# Surface energy, electron affinity, band gap and ionisation energy across films with (100) faces

What follows is a table of 12 films with (100) faces. The surface energy, electron affinity, band gap and ionisation energy in it were calculated at the PBEsol level with VASP.

```
crystal,crystal structure,film,surface energy (J/m²),electron affinity (eV),band gap (eV),ionisation energy (eV)
SiO2(100),P4_12_12,10.1 Å,2.045,4.7,2.3,7.05
Ca4As2O(100),I4/mmm,9.0 Å,0.888,2.3,0.8,3.05
LiInO2(100),I4_1/amd,6.5 Å,0.786,3.6,1.9,5.50
Si2GeC(100),Pmn2_1,9.7 Å,0.724,4.6,0.3,4.90
SrCa2F6(100),I4/mmm,5.9 Å,0.640,1.0,5.4,6.39
AlGa4As3P2(100),I-4m2,3.9 Å,0.627,3.8,1.6,5.41
NaZnAs(100),P4/nmm,8.2 Å,0.528,3.3,0.3,3.54
YAgTe2(100),P-42_1m,17.3 Å,0.517,4.6,0.6,5.25
MgScSe2I(100),I-4m2,6.4 Å,0.435,4.7,0.2,4.92
RbLiS(100),P4/nmm,8.7 Å,0.404,1.5,2.2,3.73
LiGaSeS(100),Pmn2_1,9.7 Å,0.305,3.8,2.0,5.78
Hg3SeS2(100),I-4m2,4.2 Å,0.173,4.3,1.1,5.40
```

As a rough rule, crystals with a larger band gap here also tend to have a higher ionisation energy, though not in every case. Compare Ca4As2O(100) with MgScSe2I(100). Although Ca4As2O(100) has the larger band gap, 0.8 eV against 0.2 eV, its ionisation energy of 3.05 eV is lower than that of MgScSe2I(100), 4.92 eV. The highest ionisation energy in the table belongs to SiO2(100) (7.05 eV). The lowest belongs to Ca4As2O(100) (3.05 eV). Averaged over the 3 crystals that contain arsenic, the ionisation energy comes to 4.00 eV, compared with 5.44 eV for the remaining ones.